The following table holds the maximum shift of a host atom and density of states near the Fermi level of 7 point defects in crystals that contain zinc. Each value was obtained from a PBEsol calculation in VASP.

```json
[
  {"crystal": "ZnAg3", "crystal structure": "Cu3Au type", "defect": "Zn-on-Ag antisite, cell of 32 atoms", "max. shift of a host atom (Å)": 0.049, "DOS within 0.4 eV of the Fermi level (states/eV per atom)": 0.279},
  {"crystal": "Na2ZnFeAs2", "crystal structure": "P-4m2", "defect": "Fe vacancy, cell of 23 atoms", "max. shift of a host atom (Å)": 0.089, "DOS within 0.4 eV of the Fermi level (states/eV per atom)": 0.521},
  {"crystal": "BaZn2As2", "crystal structure": "I4/mmm", "defect": "As-on-Zn antisite, cell of 25 atoms", "max. shift of a host atom (Å)": 0.079, "DOS within 0.4 eV of the Fermi level (states/eV per atom)": 0.163},
  {"crystal": "MgZnAg6", "crystal structure": "P4/mmm", "defect": "Zn-on-Mg antisite, cell of 32 atoms", "max. shift of a host atom (Å)": 0.030, "DOS within 0.4 eV of the Fermi level (states/eV per atom)": 0.285},
  {"crystal": "ZnAl6Pd", "crystal structure": "Pmmm", "defect": "O interstitial, cell of 33 atoms", "max. shift of a host atom (Å)": 0.140, "DOS within 0.4 eV of the Fermi level (states/eV per atom)": 0.342},
  {"crystal": "ZnAu", "crystal structure": "CsCl type", "defect": "Zn vacancy, cell of 31 atoms", "max. shift of a host atom (Å)": 0.053, "DOS within 0.4 eV of the Fermi level (states/eV per atom)": 0.247},
  {"crystal": "LaZnPd2", "crystal structure": "P6_3/mmc", "defect": "Zn vacancy, cell of 31 atoms", "max. shift of a host atom (Å)": 0.044, "DOS within 0.4 eV of the Fermi level (states/eV per atom)": 0.470}
]
```

At 0.140 Å, the maximum shift of a host atom of the O interstitial in ZnAl6Pd is the largest in the table. At the other end stands the Zn-on-Mg antisite in MgZnAg6, with 0.030 Å. Sorting the crystals by density of states near the Fermi level leaves their maximum shifts of a host atom without a recognizable pattern.